Band gap and effective electron mass of crystals of three elements

6 crystals of three elements listed. Their band gap and effective electron mass were calculated with rSCAN, run in GPAW. Note on geometry. Relaxed earlier with PBEsol, a different method.

| crystal | structure | band gap (eV) | electron mass (mₑ) |
|---|---|---|---|
| CaMgO2 | R-3m | 5.0 | 0.73 |
| BaSr2Cl6 | P-6 | 5.1 | 0.58 |
| Al3GaP4 | P-43m | 1.9 | 0.43 |
| Si3PbC4 | P3m1 | 0.8 | 0.34 |
| KLi3I4 | Pm-3m | 4.4 | 0.32 |
| Ga2HgS4 | Ama2 | 1.1 | 0.24 |

- Crystals with a larger effective electron mass mostly have a larger band gap too. Not without exceptions.
- One case that does not fit: CaMgO2 against BaSr2Cl6. The effective electron mass of CaMgO2 is larger (0.73 mₑ against 0.58 mₑ). Its band gap is smaller (5.0 eV against 5.1 eV).
- CaMgO2 has the largest effective electron mass in the table, 0.73 mₑ. Ga2HgS4 has the smallest, 0.24 mₑ.